For each of 6 crystals of three elements, we calculated the degree of spin polarisation near the Fermi level, density of states near the Fermi level, net spin moment per atom and formation energy with PBEsol, using VASP.

| crystal | structure | degree of spin polarisation (%) | DOS within 0.2 eV of the Fermi level (states/eV per atom) | net moment per atom (μB) | formation energy (eV/atom) |
|---|---|---|---|---|---|
| Al5CoCu3 | P2/m | 13.7 | 0.45 | 0.054 | 0.0415 |
| MnCoNi6 | R-3m | 37.2 | 1.36 | 1.003 | 0.0780 |
| Ni3Ag4Ir | R3m | 45.5 | 1.08 | 0.164 | 0.2564 |
| MgCrO2 | P4/mmm | 55.2 | 0.56 | 0.525 | −1.7851 |
| FeCo4Ni | P3m1 | 54.3 | 0.93 | 1.550 | 0.0154 |
| FeCuSi2 | Pmn2_1 | 17.2 | 0.32 | 0.230 | −0.2664 |

MnCoNi6 has the highest density of states near the Fermi level in the set, at 1.36 states/eV per atom, while the lowest density of states near the Fermi level belongs to FeCuSi2, at 0.32 states/eV per atom. Sorting the table by density of states near the Fermi level shows the formation energy mostly increasing along with it. The trend has exceptions. MnCoNi6 has a higher density of states near the Fermi level than Ni3Ag4Ir (1.36 states/eV per atom against 1.08 states/eV per atom), yet its formation energy, 0.0780 eV/atom, is lower than that of Ni3Ag4Ir, 0.2564 eV/atom. Mean density of states near the Fermi level: 1.12 states/eV per atom for the 3 crystals that contain nickel, 0.44 states/eV per atom for all others.